### Density, band gap, minimum optical phonon frequency and maximum atomic spin moment across crystals that contain oxygen, as calculated

The density, band gap, minimum optical phonon frequency and maximum atomic spin moment shown for these 6 crystals that contain oxygen are calculated values, obtained with LDA in the unnamed code.

```
crystal            density (g/cm³)  band gap (eV)  min. optical phonon at Γ (cm⁻¹)  max. spin moment of an atom (μB)
Zn3CuO4 (C2/m)               7.128            0.0                             25.6                              0.49
YTiO3 (R3c)                  5.404            0.0                            162.8                              0.54
Ba3VO5 (I4/mcm)              6.168            0.0                            -63.1                              0.55
BaSrRu2O6 (Imm2)             7.304            0.0                            -56.6                              0.58
RbVMnO6 (Imma)               4.286            0.0                           -466.1                              0.81
La2TiMnO6 (Fm-3m)            7.201            0.0                           -131.9                              1.07
```

Across the table, minimum optical phonon frequencies run from -466.1 cm⁻¹ for RbVMnO6 to 162.8 cm⁻¹ for YTiO3. A larger maximum atomic spin moment generally goes with a lower minimum optical phonon frequency here, although individual crystals may not follow it. One pair that goes against it is YTiO3 and Zn3CuO4. Although YTiO3 has the larger maximum atomic spin moment, 0.54 μB compared with 0.49 μB, its minimum optical phonon frequency of 162.8 cm⁻¹ is higher than the 25.6 cm⁻¹ of Zn3CuO4. Where the table lists a frequency below zero, the frequency is in fact imaginary. The structure in this form is therefore not stable. Calculations of this kind do not show whether all of these crystals can be made. Some of them exist only on paper.